## Computed effective hole mass and effective electron mass of crystals that contain oxygen

Calculations with PBE+D3(BJ), run in GPAW, gave the effective hole mass and effective electron mass of 11 crystals that contain oxygen, which are listed in the table. All structures used here had first been relaxed with PBE.

| crystal | structure | hole mass (mₑ) | electron mass (mₑ) |
|---|---|---|---|
| Al3GaO6 | Cm | 4.2 | 0.355 |
| LiCdPO4 | I-4 | 3.9 | 0.570 |
| GaInBi2O6 | R3 | 2.8 | 1.677 |
| Lu2AlGaO6 | R3 | 2.4 | 0.374 |
| GaIn2BiO6 | R3 | 2.1 | 0.591 |
| CdSi2SnO7 | C2 | 1.9 | 0.358 |
| Al2GaInO6 | R3 | 1.8 | 0.285 |
| AlGa3O6 | R3 | 1.5 | 0.258 |
| Ga2O3 | R-3c | 1.4 | 0.206 |
| Si3GeO8 | C2/m | 1.3 | 0.418 |
| Na2InAgH4O4 | I-42m | 0.2 | 0.604 |

The effective hole mass ranged from 0.2 mₑ for Na2InAgH4O4 to 4.2 mₑ for Al3GaO6, so these two crystals had the smallest and the largest effective hole mass in the set. Comparing the effective hole mass with the effective electron mass gave no clear pattern for the crystals in the table. We did not determine whether every crystal in the list can be made. Some of them exist only on paper, and calculations of this kind do not decide the question.